Computed volume per atom and median optical transition energy for a set of crystals that contain cadmium

The table lists the volume per atom and median optical transition energy of 7 crystals that contain cadmium, calculated with r2SCAN in VASP.

```
crystal            volume per atom (Å³)  median optical transition energy (eV)
CdCN2 (R-3m)                       13.3                                    7.5
ZnCdC2N4 (R-3m)                    11.9                                    7.4
CdO (rock salt)                    13.2                                    5.7
CdSiP2 (P-4m2)                     21.2                                    4.6
CdSnP2 (P-4m2)                     25.5                                    3.9
CdTe (P3_121)                      31.5                                    3.7
CdCu2SiTe4 (Ama2)                  28.1                                    3.5
```

With 7.5 eV, CdCN2 showed the highest median optical transition energy of all entries. At the other end, the median optical transition energy of CdCu2SiTe4 was 3.5 eV. Crystals with a higher median optical transition energy generally had a smaller volume per atom, although the trend was not strict. The trend was broken by CdCN2 and ZnCdC2N4: although the median optical transition energy was higher for CdCN2 (7.5 eV) than for ZnCdC2N4 (7.4 eV), the volume per atom of CdCN2 was larger, at 13.3 Å³ against 11.9 Å³.